Listed here are 11 single layers that contain bromine together with their mean nearest-neighbour distance and maximum atomic spin moment. The calculations used PBE as implemented in the unnamed plane-wave code.

```
crystal    mean nearest-neighbour distance (Å)  max. spin moment of an atom (μB)
MnBr2                                   2.7040                               4.4
CdFeBr4                                 2.6766                               3.5
CdCoBr4                                 2.6509                               2.5
FeBr2                                   2.6228                               3.5
Ti2Br3Cl3                               2.4911                               0.8
Mn2Br3Cl3                               2.4505                               3.6
V2Br3Cl3                                2.4435                               1.8
CuBr2                                   2.4220                               0.4
V2Br3Cl2F                               2.2847                               1.6
V2Br3ClF2                               2.2417                               1.6
V2Br3F3                                 2.2024                               1.6
```

On the whole, maximum atomic spin moment follows mean nearest-neighbour distance: where the mean nearest-neighbour distance is larger, the maximum atomic spin moment tends to be larger. Compare CdCoBr4 with Mn2Br3Cl3. CdCoBr4 has the larger mean nearest-neighbour distance, 2.6509 Å against 2.4505 Å, and still its maximum atomic spin moment of 2.5 μB is smaller than the 3.6 μB of Mn2Br3Cl3. The mean nearest-neighbour distance barely separates Mn2Br3Cl3 (2.4505 Å) from V2Br3Cl3 (2.4435 Å), whereas the maximum atomic spin moment does: 3.6 μB against 1.8 μB.